Calculations with revPBE+D3(BJ) in CP2K 2026.2 provided the band gaps for the 10 crystals that contain oxygen in the following table. Geometries come from an earlier relaxation with PBEsol. From the formula alone follows the mean atomic mass, so this column is not a calculated result.

```json
[
  {"crystal": "Lu2HgO4 (I4/mmm)", "mean atomic mass (u)": 87.8, "band gap (eV)": 0.000},
  {"crystal": "In2O3 (Pnma)", "mean atomic mass (u)": 55.5, "band gap (eV)": 0.403},
  {"crystal": "Ba8Sb4H2O (I4/mmm)", "mean atomic mass (u)": 106.9, "band gap (eV)": 0.610},
  {"crystal": "MgZnO2 (Pmc2_1)", "mean atomic mass (u)": 30.4, "band gap (eV)": 2.180},
  {"crystal": "NaInO2 (R-3m)", "mean atomic mass (u)": 42.5, "band gap (eV)": 2.193},
  {"crystal": "MgSnO3 (R-3)", "mean atomic mass (u)": 38.2, "band gap (eV)": 2.833},
  {"crystal": "MgSiO3 (C2/m)", "mean atomic mass (u)": 20.1, "band gap (eV)": 4.449},
  {"crystal": "Si2GeO6 (C2)", "mean atomic mass (u)": 25.0, "band gap (eV)": 4.617},
  {"crystal": "Al2O3 (C2/m)", "mean atomic mass (u)": 20.4, "band gap (eV)": 4.668},
  {"crystal": "MgAl2O4 (spinel)", "mean atomic mass (u)": 20.3, "band gap (eV)": 5.382}
]
```

In general, a higher mean atomic mass goes with a smaller band gap in this table, though not in every case. One case against the tendency: Al2O3, with a higher mean atomic mass than MgSiO3 (20.4 u against 20.1 u), has a band gap of 4.668 eV, which is larger than the 4.449 eV of MgSiO3.